# Mean nearest-neighbour distance and density of crystals of space group Pmm2 that contain nitrogen, calculated values

The following table reports calculated mean nearest-neighbour distance and density for 10 crystals of space group Pmm2 that contain nitrogen. The calculations were made with PET-MAD-S 1.6, and UPET was used throughout. The column of mean atomic mass is derived from the chemical formulae rather than from the calculations.

```
crystal	mean nearest-neighbour distance (Å)	mean atomic mass (u)	density (g/cm³)
In4As3N	2.41	87.26	5.9
AlIn3Sb2N2	2.27	80.37	6.1
HfNbN2	2.26	74.85	11.0
Sc2AlIn3N6	2.20	45.45	6.6
SrTaNO2	2.16	62.91	7.9
InBSbN	1.97	65.35	5.8
GaBSbN	1.91	54.08	5.1
AlBSbN	1.89	43.39	4.9
Al2GaBN4	1.74	23.82	4.2
Al3BN4	1.74	18.47	3.3
```

As a rule, the mean nearest-neighbour distance and the mean atomic mass rise together in this table, although individual crystals may depart from this. Compare Sc2AlIn3N6 and InBSbN: the mean nearest-neighbour distance is larger for Sc2AlIn3N6 (2.20 Å against 1.97 Å), whereas the mean atomic mass of Sc2AlIn3N6 is lower (45.45 u against 65.35 u). This does not follow the tendency.

Calculations of this kind do not show whether all of these crystals can be made, and some of them exist only on paper.